Each row of the table is one of 10 crystals that contain tellurium. The columns give density and mean nearest-neighbour distance, calculated with LDA and the program CP2K.

| crystal | structure | density (g/cm³) | mean nearest-neighbour distance (Å) |
|---|---|---|---|
| Sn4PbTe4Se | I4/mmm | 7.079 | 3.057 |
| ZrPbTe3 | R3m | 7.437 | 2.895 |
| GeTe | Pnma | 6.519 | 2.892 |
| ScGe2SbTe5 | P3m1 | 6.301 | 2.887 |
| ScTe | NiAs type | 5.968 | 2.886 |
| ZrTiSn2Te8 | P2/m | 6.558 | 2.824 |
| HgCdTe2 | P3m1 | 6.984 | 2.798 |
| ZnPbTe2 | P3m1 | 6.465 | 2.766 |
| ZnCd3Te4 | P-4m2 | 5.938 | 2.730 |
| Al4TeSeS2 | P3m1 | 3.307 | 2.422 |

There is a general trend between the density and the mean nearest-neighbour distance. It is not strict, but a higher density mostly means a larger mean nearest-neighbour distance. An exception to the trend: HgCdTe2 has a higher density than ScGe2SbTe5 (6.984 g/cm³ against 6.301 g/cm³), but a smaller mean nearest-neighbour distance (2.798 Å against 2.887 Å).

Some crystals here contain lead, namely 3 of them. Their density averages 6.994 g/cm³. The rest average 5.939 g/cm³. The density ranges from 3.307 g/cm³ for Al4TeSeS2 to 7.437 g/cm³ for ZrPbTe3. So ZrPbTe3 has the highest value, and Al4TeSeS2 has the lowest.